This table contains calculated values of formation energy and mean nearest-neighbour distance for 15 crystals of space group I-4m2. The calculations used r2SCAN and were carried out in VASP.

<table>
<tr><th>crystal</th><th>formation energy (eV/atom)</th><th>mean nearest-neighbour distance (Å)</th></tr>
<tr><td>SiO2</td><td>-3.01</td><td>1.614</td></tr>
<tr><td>Hg3Te2Se</td><td>-0.20</td><td>2.775</td></tr>
<tr><td>TaMoN</td><td>-0.74</td><td>2.139</td></tr>
<tr><td>ZrHfSiSnO8</td><td>-3.01</td><td>1.838</td></tr>
<tr><td>SnBiSbTe4</td><td>-0.10</td><td>3.106</td></tr>
<tr><td>CaMgHN</td><td>-0.74</td><td>2.248</td></tr>
<tr><td>Hf4CN2</td><td>-1.47</td><td>2.233</td></tr>
<tr><td>W2Ge3C5</td><td>0.51</td><td>1.990</td></tr>
<tr><td>AlIn2As2N</td><td>-0.24</td><td>2.345</td></tr>
<tr><td>NbAl2Ir</td><td>-0.54</td><td>2.731</td></tr>
<tr><td>RbHg2AsSe</td><td>-0.39</td><td>2.785</td></tr>
<tr><td>In2SnSe4</td><td>-0.49</td><td>2.704</td></tr>
<tr><td>TlAuSe2</td><td>-0.02</td><td>2.718</td></tr>
<tr><td>HfGeO4</td><td>-2.77</td><td>1.926</td></tr>
<tr><td>CdCu4O5</td><td>-0.65</td><td>1.967</td></tr>
</table>

Crystals with a higher formation energy mostly have a larger mean nearest-neighbour distance as well. Compare W2Ge3C5 (formation energy 0.51 eV/atom, mean nearest-neighbour distance 1.990 Å) with NbAl2Ir (formation energy -0.54 eV/atom, mean nearest-neighbour distance 2.731 Å). Here the crystal with the higher formation energy has the smaller mean nearest-neighbour distance. Of all entries, SnBiSbTe4 has the largest mean nearest-neighbour distance, 3.106 Å, and SiO2 the smallest, 1.614 Å.